This table gathers 13 crystals of three elements and gives the maximum zone-centre phonon frequency without LO shift, mean nearest-neighbour distance and shear modulus of each, as PET-OMat-S predicts them in UPET 0.3.1.

| crystal | structure | max. phonon at Γ, no LO shift (cm⁻¹) | mean nearest-neighbour distance (Å) | shear modulus (GPa) |
|---|---|---|---|---|
| TaVH | Cm | 1505.54 | 1.85 | 42 |
| MgGeN2 | P-6m2 | 620.89 | 2.05 | 65 |
| Ta5NbN6 | Cm | 669.24 | 2.09 | 180 |
| SrSbH | R3m | 1684.25 | 2.15 | 14 |
| FeCo3Se8 | R-3 | 266.84 | 2.40 | 69 |
| TiNbS4 | Cmmm | 394.51 | 2.41 | 27 |
| Al7As5P2 | R3m | 438.66 | 2.44 | 41 |
| VRu4Ge | P-6 | 336.26 | 2.45 | 64 |
| Pt2SiGe | Pm | 382.27 | 2.47 | 45 |
| Sr3Ir2S7 | C2/m | 377.00 | 2.54 | 15 |
| NbAlCu2 | P4/mmm | 282.74 | 2.59 | 64 |
| W3MoSi8 | P2/m | 428.64 | 2.61 | 159 |
| Ge7SnPb6 | C2 | 192.93 | 2.76 | 22 |

Where the maximum zone-centre phonon frequency without LO shift is higher, the mean nearest-neighbour distance tends to be smaller. The trend does not hold for W3MoSi8 and FeCo3Se8. The maximum zone-centre phonon frequency without LO shift of W3MoSi8 (428.64 cm⁻¹) exceeds that of FeCo3Se8 (266.84 cm⁻¹), while the mean nearest-neighbour distance of W3MoSi8 (2.61 Å) is larger than the 2.40 Å of FeCo3Se8. Between TaVH, at 1.85 Å, and Ge7SnPb6, at 2.76 Å, lie the mean nearest-neighbour distances of all the other crystals.